**Summary of change in volume per atom and distance to the site's neighbours for tantalum-doped crystals that contain oxygen**

For 14 tantalum-doped crystals that contain oxygen, the change in volume per atom and distance to the site's neighbours were calculated with PET-OMat-S, using UPET. The results are given in the table below.

| crystal | crystal structure | defect | change in volume (%) | mean distance to neighbours (Å) |
|---|---|---|---|---|
| BaTiO3 | R3m | Ta-doped, cell of 35 atoms | -0.1 | 1.9654 |
| YNbO4 | C2/c | Ta-doped, cell of 24 atoms | -0.4 | 1.9125 |
| Ba2ZrHfO6 | P4/mmm | Ta-doped, cell of 40 atoms | -0.7 | 2.0330 |
| TiO2 | I4_1/amd | Ta-doped, cell of 30 atoms | 1.6 | 1.9912 |
| Ba2TiNbO6 | P4/mmm | Ta-doped, cell of 40 atoms | 0.9 | 2.0274 |
| TiNiO3 | R-3 | Ta-doped, cell of 40 atoms | 1.0 | 2.0103 |
| Ga2O3 | C2/m | Ta-doped, cell of 40 atoms | 3.4 | 1.9130 |
| Ca2Nb2O7 | Fd-3m | Ta-doped, cell of 44 atoms | -0.2 | 1.9894 |
| ZrNbO4 | P-4m2 | Ta-doped, cell of 24 atoms | -0.6 | 1.9371 |
| SrMoO4 | I4_1/a | Ta-doped, cell of 24 atoms | -0.2 | 1.8742 |
| SrHfO3 | Pnma | Ta-doped, cell of 40 atoms | -0.4 | 2.0264 |
| ZrHfTi2O8 | Imm2 | Ta-doped, cell of 36 atoms | 1.0 | 2.0100 |
| LuVO4 | I4_1/a | Ta-doped, cell of 24 atoms | 1.4 | 1.8826 |
| Ba2ZrTiO6 | P4mm | Ta-doped, cell of 40 atoms | 0.6 | 1.9888 |

There is no clear connection between the distance to the site's neighbours and the change in volume per atom of these crystals.